Minimum direct gaps of crystals of two elements: calculated values

This table holds calculated minimum direct gaps for 9 crystals of two elements. The calculations used revPBE and were run in ABINIT. Before these calculations, I relaxed the crystal structures with PBEsol. The mean atomic mass is fixed by the formula of each crystal, so it is not an output of the calculations.

```
crystal,structure,minimum direct gap (eV),mean atomic mass (u)
TlBr,rock salt,2.118,142.14
TlCl,rock salt,2.400,119.91
TlF,rock salt,2.084,111.69
SnO2,P4_2/mnm,1.064,50.24
SnO2,Fd-3m,1.671,50.24
GeO2,Fd-3m,2.950,34.88
Si3N4,P31c,4.837,20.04
Si3N4,Fd-3m,3.515,20.04
SiO2,rutile,5.439,20.03
```

In this set, SiO2 has the largest minimum direct gap and SnO2 (P4_2/mnm) the smallest minimum direct gap, with values of 5.439 eV and 1.064 eV. Where the minimum direct gap is larger, the mean atomic mass is mostly lower. Against this trend, TlBr has a mean atomic mass of 142.14 u, which is higher than the 50.24 u of SnO2 (P4_2/mnm), although its minimum direct gap of 2.118 eV is larger than the 1.064 eV of SnO2 (P4_2/mnm).